For each of 10 crystals that contain manganese, the table gives elastic constant C13, elastic constant C12, Young's modulus and elastic constant C44. Values are results of MACE-MPA-0 calculations carried out with MACE.

| crystal | structure | C13 (GPa) | C12 (GPa) | Young's modulus (GPa) | C44 (GPa) |
|---|---|---|---|---|---|
| MnBC | P-6m2 | 74 | 172.6 | 307 | 57.7 |
| TaNbMn2Ru4 | R-3m | 158 | 166.5 | 283 | 102.5 |
| MnCoNi6 | P4/mmm | 147 | 152.8 | 257 | 127.9 |
| Mn2Al | I4/mmm | 127 | 81.5 | 214 | 125.5 |
| Mn6AuIr | P-6m2 | −30 | 14.9 | 133 | 50.0 |
| MnFeGe4 | I422 | 53 | 43.4 | 122 | 30.6 |
| La4MnFe3Si4 | P-4m2 | 31 | 31.6 | 70 | 15.3 |
| MnCdSe2 | R-3m | 48 | 44.6 | 68 | 25.3 |
| MnCuHg2 | P4/mmm | 79 | 71.0 | 57 | 36.2 |
| MnSnSbN | P3m1 | 38 | 41.9 | 23 | 4.5 |

In general, the Young's modulus is higher where the elastic constant C44 is higher. The relation is a tendency, not a rule. The tendency does not hold for MnCoNi6 compared with MnBC. With a higher elastic constant C44 (127.9 GPa, against 57.7 GPa for MnBC), MnCoNi6 has a lower Young's modulus, 257 GPa against 307 GPa. One more exception is given by MnCuHg2 and La4MnFe3Si4. Although the elastic constant C44 of MnCuHg2 is higher (36.2 GPa compared with 15.3 GPa), the Young's modulus of MnCuHg2 is lower (57 GPa compared with 70 GPa). At the upper end of the Young's modulus range is MnBC with 307 GPa. At the lower end is MnSnSbN with 23 GPa.